Calculations with rev-vdW-DF2 in CP2K gave the band gaps of the 8 crystals that contain tin in this table. All crystal structures had first been relaxed with r2SCAN. Unlike the other columns, the mean atomic mass comes from the formula, not from the calculations.

| crystal | band gap (eV) | mean atomic mass (u) |
|---|---|---|
| W2GeSn3 (Cm) | 0.0 | 132.7 |
| In2CuSn3 (P6_3/mmc) | 0.0 | 108.2 |
| LiMgPdSn (P4_222) | 0.0 | 64.1 |
| Zr6AlSn (Pm-3) | 0.0 | 86.6 |
| Sn3N4 (P6_3/m) | 0.3 | 58.9 |
| In2Sn2O7 (Fd-3m) | 0.6 | 52.6 |
| SnC (P6_3mc) | 1.5 | 65.4 |
| CaSnO3 (cubic perovskite) | 1.6 | 41.4 |

Crystals with a higher mean atomic mass mostly have a smaller band gap. Compare SnC and Sn3N4: SnC has the higher mean atomic mass (65.4 u, 58.9 u), but the larger band gap (1.5 eV, 0.3 eV).